## Density of states near the Fermi level, surface energy and net spin moment per atom of films with (10-10) faces

The values in this table are density of states near the Fermi level, surface energy and net spin moment per atom for 9 films with (10-10) faces, calculated in GPAW at the PBE level.

| crystal | crystal structure | film | DOS within 0.2 eV of the Fermi level (states/eV per atom) | surface energy (J/m²) | net moment per atom (μB) |
|---|---|---|---|---|---|
| CoRh(10-10) | NiAs type | 4.6 Å | 1.35 | 1.915 | 1.3 |
| MnCdTe2(10-10) | P-3m1 | 11.0 Å | 0.34 | 0.278 | 1.2 |
| MnZnTe2(10-10) | P-3m1 | 10.7 Å | 0.39 | 0.268 | 1.2 |
| CoPt(10-10) | R-3m | 5.5 Å | 1.27 | 1.899 | 1.2 |
| CoAg(10-10) | R-3m | 4.7 Å | 1.38 | 1.091 | 0.9 |
| CoCu(10-10) | P-3m1 | 4.4 Å | 0.90 | 1.796 | 0.9 |
| ZnCo(10-10) | P6/mmm | 7.1 Å | 0.92 | 1.304 | 0.7 |
| Ti2CrN3(10-10) | P-3m1 | 7.8 Å | 0.45 | 2.475 | 0.2 |
| TiAgGe(10-10) | P-62m | 11.7 Å | 0.81 | 1.268 | 0.1 |

For these crystals, knowing the net spin moment per atom does not help much in guessing the density of states near the Fermi level. At the top end of the net spin moment per atom column sits CoRh(10-10) with 1.3 μB. At the bottom end sits TiAgGe(10-10) with 0.1 μB.